The Fermi velocity and density of states near the Fermi level shown here for 12 crystals that contain bismuth come from r2SCAN calculations run in GPAW. The crystal structures were relaxed with PBEsol before these calculations. No calculation is needed for the mean atomic mass, since the formula fixes it.

```
crystal                mean Fermi velocity (×10⁵ m/s)  DOS within 0.2 eV of the Fermi level (states/eV per atom)  mean atomic mass (u)
ScBi (rock salt)                                6.558                                                       0.15                   127
Cd2BiCl (R3m)                                   3.863                                                       0.20                   117
Mg3Bi (Cu3Au type)                             10.845                                                       0.35                    70
RbBi (P4/mmm)                                  10.689                                                       0.36                   147
CuAgAuBi (P3m1)                                 8.084                                                       0.39                   144
PtBi (NiAs type)                                9.376                                                       0.44                   202
HgGeBi2 (P3m1)                                  4.303                                                       0.44                   173
PdBi (NiAs type)                                9.119                                                       0.44                   158
AuSnBi (P3m1)                                  11.266                                                       0.45                   175
HgSiBi2 (P3m1)                                  4.559                                                       0.46                   162
InAuBi (half-Heusler)                           8.446                                                       0.56                   174
InBi (NiAs type)                                8.626                                                       0.58                   162
```

The highest density of states near the Fermi level in the table belongs to InBi, at 0.58 states/eV per atom, and the lowest density of states near the Fermi level belongs to ScBi, at 0.15 states/eV per atom. Crystals with a higher mean atomic mass tend to have a higher density of states near the Fermi level as well. PtBi doesn't follow this tendency: its mean atomic mass is higher than that of InBi (202 u against 162 u), yet its density of states near the Fermi level is lower (0.44 states/eV per atom against 0.58 states/eV per atom).